**Table of maximum atomic spin moments for crystals that contain cerium**

Calculations with PBEsol, performed in FLEUR MaX-R8.1, yield the maximum atomic spin moments of the 9 crystals that contain cerium listed below. The structures used here are those obtained earlier by relaxation with PBE. No calculation enters the mean atomic mass, which is given by the formula of each crystal.

```
crystal                max. spin moment of an atom (μB)  mean atomic mass (u)
CePtBi (half-Heusler)                              0.82                181.39
CePdBi (half-Heusler)                              0.90                151.84
CeCuBi (half-Heusler)                              0.80                137.55
LiCeBi (half-Heusler)                              1.11                118.68
CeIn5Rh (P4/mmm)                                   0.64                116.73
Ce3Al (P6_3/mmc)                                   0.35                111.84
CeZnCu (Imm2)                                      0.51                 89.68
CeCu2Ge2 (I4/mmm)                                  0.60                 82.49
Ce2Zn17 (R-3m)                                     0.68                 73.25
```

- Of all crystals listed, LiCeBi has the largest maximum atomic spin moment (1.11 μB) and Ce3Al the smallest (0.35 μB).
- Crystals with a larger maximum atomic spin moment tend to have a higher mean atomic mass as well.
- Of Ce2Zn17 and Ce3Al, it is Ce2Zn17 that has the larger maximum atomic spin moment (0.68 μB, against 0.35 μB for Ce3Al). Its mean atomic mass, however, is lower: 73.25 u against 111.84 u.
- Of the crystals listed, 4 contain bismuth. Their mean maximum atomic spin moment is 0.91 μB, while that of the others is 0.56 μB.